**A comparison of crystals that contain cadmium by minimum optical phonon frequency, minimum direct gap and maximum zone-centre phonon frequency without LO shift**

I used VASP with r2SCAN to calculate the minimum optical phonon frequency, minimum direct gap and maximum zone-centre phonon frequency without LO shift for 7 crystals that contain cadmium. The table gives the values I obtained.

| crystal | min. optical phonon at Γ (cm⁻¹) | minimum direct gap (eV) | max. phonon at Γ, no LO shift (cm⁻¹) |
|---|---|---|---|
| MgCdO2 (Pmmn) | 97.3 | 2.2 | 525 |
| CdS (wurtzite) | 42.0 | 1.6 | 297 |
| CaCd3O4 (Pm-3m) | 99.9 | 1.4 | 406 |
| BaCd2P2 (P-3m1) | 69.2 | 1.2 | 258 |
| MgCd3TeSe3 (P3m1) | 27.0 | 1.2 | 305 |
| Cd3TeSeS (P3m1) | 27.0 | 0.4 | 268 |
| Cd2HgSeS2 (P3m1) | 22.9 | 0.4 | 282 |

The 3 crystals that contain selenium have a mean minimum direct gap of 0.7 eV, while the others have a mean of 1.6 eV. Crystals with a larger minimum direct gap mostly have a higher minimum optical phonon frequency as well, though this is a tendency and not a strict rule. I noticed at least one case that does not fit. With 2.2 eV, the minimum direct gap of MgCdO2 is larger than the 1.4 eV of CaCd3O4, but the minimum optical phonon frequency of MgCdO2 is lower, at 97.3 cm⁻¹ against 99.9 cm⁻¹.

These results do not show that each crystal can be made. Some of them exist only on paper.